Worked example: band gap and mean nearest-neighbour distance of crystals of space group Pmm2

In this example, 10 crystals of space group Pmm2 are compared. Their band gap and mean nearest-neighbour distance were calculated with PBEsol, using VASP 6.6.1. The mean atomic mass in the table is not a result of the calculations. It follows directly from the formula.

| crystal | mean atomic mass (u) | band gap (eV) | mean nearest-neighbour distance (Å) |
|---|---|---|---|
| Nb4Zn3In6Si3 | 83.8 | 0.00 | 2.73 |
| Co2NiAg | 71.1 | 0.00 | 2.47 |
| Fe2PdPt | 103.3 | 0.00 | 2.63 |
| Ag7Au | 119.0 | 0.00 | 2.85 |
| TaRuPb2O6 | 79.2 | 0.00 | 2.08 |
| WSnO5 | 54.6 | 0.24 | 1.89 |
| Zr2GeSnO8 | 41.8 | 0.96 | 2.00 |
| CaZnAsI | 76.8 | 1.02 | 2.65 |
| LiTi2AlO6 | 22.6 | 3.18 | 1.79 |
| Ca2HfSnO6 | 47.3 | 3.22 | 2.07 |

- If only the 5 crystals that contain oxygen are considered, a mean band gap of 1.52 eV is obtained, compared with 0.20 eV for the remaining crystals.
- A larger band gap mostly goes with a lower mean atomic mass in this table, but not in every case.
- The trend does not hold everywhere. Compared with WSnO5, CaZnAsI has a larger band gap (1.02 eV against 0.24 eV), but its mean atomic mass is higher (76.8 u against 54.6 u).